## Maximum gap near the Fermi level and maximum atomic spin moment for a set of point defects in crystals that contain lithium

The table below gives the maximum gap near the Fermi level and maximum atomic spin moment of 8 point defects in crystals that contain lithium. All values were calculated with AM05 in VASP. Before these calculations, all structures were relaxed with r2SCAN.

| crystal | crystal structure | defect | max. gap near the Fermi level (eV) | max. spin moment of an atom (μB) |
|---|---|---|---|---|
| Li6PBrO5 | F-43m | P vacancy, cell of 51 atoms | 4.09 | 1.0 |
| Li2NiO2 | Immm | Li vacancy, cell of 44 atoms | 0.45 | 0.1 |
| KLi4NbO5 | P-1 | Li-on-Nb antisite, cell of 44 atoms | 3.15 | 0.7 |
| LiNbO3 | R3c | 7.14% Te | 2.06 | 0.2 |
| Li3BrCl2 | Immm | Te-doped, cell of 30 atoms | 3.62 | 0.4 |
| Li5NCl2 | R-3m | C-doped, cell of 32 atoms | 1.24 | 0.3 |
| Li3ClO | Pm-3m | N-doped, cell of 40 atoms | 3.78 | 0.5 |
| Li3PS4 | I-42m | Li vacancy (site 2 of 2), cell of 31 atoms | 2.84 | 0.1 |

If one sorts the crystals by maximum gap near the Fermi level, the maximum atomic spin moment mostly increases along with it: a larger maximum gap near the Fermi level tends to come with a larger maximum atomic spin moment. One exception is the Li vacancy in Li3PS4. Its maximum gap near the Fermi level is larger than that of C-doped Li5NCl2 (2.84 eV against 1.24 eV), and still its maximum atomic spin moment, at 0.1 μB, is smaller than that of C-doped Li5NCl2, at 0.3 μB.